### Density, band gap and volume per atom of crystals of space group Pmm2 that contain bromine from calculation

Below are 8 crystals of space group Pmm2 that contain bromine. For each one, VASP 6.6.1 calculations at the PBE level give the density, band gap and volume per atom shown. These calculations do not tell us whether all of these crystals can be made. Some of them exist only on paper.

| crystal | density (g/cm³) | band gap (eV) | volume per atom (Å³) |
|---|---|---|---|
| ZrWPBr | 6.45 | 0.00 | 24.839 |
| Ti2BrN | 5.51 | 0.00 | 14.296 |
| Cu2Ag2BrCl3 | 5.43 | 0.00 | 20.237 |
| SrHgPBr | 5.18 | 0.87 | 31.977 |
| Cs2Pb2I3Br3 | 4.50 | 1.67 | 48.040 |
| CsGeI2Br | 4.41 | 1.42 | 40.653 |
| MgCuPBr | 3.40 | 0.00 | 24.257 |
| CaMgAsBr | 2.72 | 1.01 | 33.488 |

As the band gap rises, the volume per atom tends to rise too.